For 9 single layers, the density of states near the Fermi level and work function were computed at the LDA level with PySCF 2.15.1. The table gives the results. The crystal structures had been relaxed with r2SCAN+D3(BJ) before these calculations.

| crystal | DOS within 0.2 eV of the Fermi level (states/eV per atom) | work function (eV) |
|---|---|---|
| HfTe2 | 0.232 | 4.869 |
| WMoTe4 | 0.165 | 4.668 |
| CuTe | 0.345 | 4.693 |
| NbSe2 | 0.905 | 5.762 |
| NbMoS4 | 0.485 | 6.254 |
| WTe2 | 0.158 | 4.640 |
| NbWS4 | 0.447 | 6.169 |
| TaS2 | 0.472 | 5.192 |
| CuSe | 0.682 | 5.675 |

As the density of states near the Fermi level grows, the work function tends to grow with it, though not in every case. NbSe2 and NbMoS4 go against this tendency. NbSe2 has the higher density of states near the Fermi level (0.905 states/eV per atom against 0.485 states/eV per atom), yet its work function, 5.762 eV, is smaller than that of NbMoS4, 6.254 eV. The 3 crystals that contain niobium have a mean work function of 6.062 eV, the others one of 4.956 eV. No crystal in the table exceeds the work function of NbMoS4, and none falls below that of WTe2.